Debye temperature, volume per atom and shear modulus of crystals that contain oxygen

The table contains 16 crystals that contain oxygen. For each crystal it shows the Debye temperature, volume per atom and shear modulus, calculated with rigid-ion Morse in LAMMPS 22 Jul 2025.

| crystal | structure | elastic Debye temperature (K) | volume per atom (Å³) | shear modulus (GPa) |
|---|---|---|---|---|
| Zr2GeO6 | C222 | 201 | 23.8 | 7.9 |
| LiAlO2 | P4_12_12 | 442 | 10.0 | 21.8 |
| TiSiO4 | Pmc2_1 | 467 | 19.0 | 30.1 |
| MnZn2O3 | Imm2 | 351 | 12.4 | 30.4 |
| MgZn4O5 | P6_3mc | 397 | 11.7 | 37.3 |
| Mg2GeO4 | P-3m1 | 522 | 11.4 | 48.0 |
| BaCa3O4 | C2/m | 452 | 15.2 | 50.1 |
| MnSiO3 | R-3 | 558 | 9.8 | 56.6 |
| Ba2SrCaSn4O12 | I4/mmm | 449 | 13.6 | 67.7 |
| Ti3SnO8 | C222 | 587 | 11.9 | 73.3 |
| MgSc2GeO6 | P2_1/c | 683 | 10.4 | 91.5 |
| BaSr2Zr2SnO9 | Cmmm | 556 | 14.2 | 97.6 |
| MgZnO2 | P4/nmm | 696 | 9.3 | 106.5 |
| MgNiO2 | P-3m1 | 722 | 9.4 | 108.0 |
| Zn4SiGe3O12 | R3 | 676 | 9.3 | 114.5 |
| GeSnO4 | Pmmm | 668 | 10.7 | 130.1 |

The shear modulus and the Debye temperature tend to rise together: a higher shear modulus usually goes with a higher Debye temperature. The tendency does not hold for Ba2SrCaSn4O12 and Mg2GeO4. For Ba2SrCaSn4O12, the shear modulus is 67.7 GPa and the Debye temperature is 449 K. For Mg2GeO4, they are 48.0 GPa and 522 K. So Ba2SrCaSn4O12 has the higher shear modulus but the lower Debye temperature. A further exception is GeSnO4 compared with MgZnO2. The shear modulus of GeSnO4 is higher (130.1 GPa versus 106.5 GPa), while its Debye temperature is lower (668 K versus 696 K). The 4 crystals that contain tin have a mean shear modulus of 92.2 GPa. The mean for the other crystals is 58.6 GPa. The highest shear modulus in the table belongs to GeSnO4 (130.1 GPa), and the lowest to Zr2GeO6 (7.9 GPa). Calculations of this kind do not show whether all of these crystals can be made. Some of them exist only on paper.